**Screening results: band gaps for crystals that contain mercury**

For this screening we calculated the band gaps of 8 crystals that contain mercury using PBE as implemented in GPAW, and the results are collected in the table. One column, the mean atomic mass, is simply worked out from the formula rather than calculated.

<table>
<tr><th>crystal</th><th>mean atomic mass (u)</th><th>band gap (eV)</th></tr>
<tr><td>Mg6HgSn (P4/mmm)</td><td>58</td><td>0.000</td></tr>
<tr><td>Mg3HgSe2S2 (Cm)</td><td>62</td><td>1.512</td></tr>
<tr><td>Ti3Hg (Pm-3n)</td><td>86</td><td>0.000</td></tr>
<tr><td>MgHg2SeS2 (P3m1)</td><td>95</td><td>0.211</td></tr>
<tr><td>Hg4GeS6 (Cc)</td><td>97</td><td>0.353</td></tr>
<tr><td>ZnCd3HgTe5 (R3m)</td><td>124</td><td>0.234</td></tr>
<tr><td>Hg2BiCl (R3m)</td><td>161</td><td>0.000</td></tr>
<tr><td>Hg2BiI (R3m)</td><td>184</td><td>0.000</td></tr>
</table>

For the 3 entries that contain sulfur, the mean band gap comes to 0.692 eV, while the remaining crystals average 0.047 eV. Sorting by band gap leaves the mean atomic mass without a clear pattern.

As is usual for PBE, the band gaps here are likely smaller than measured ones.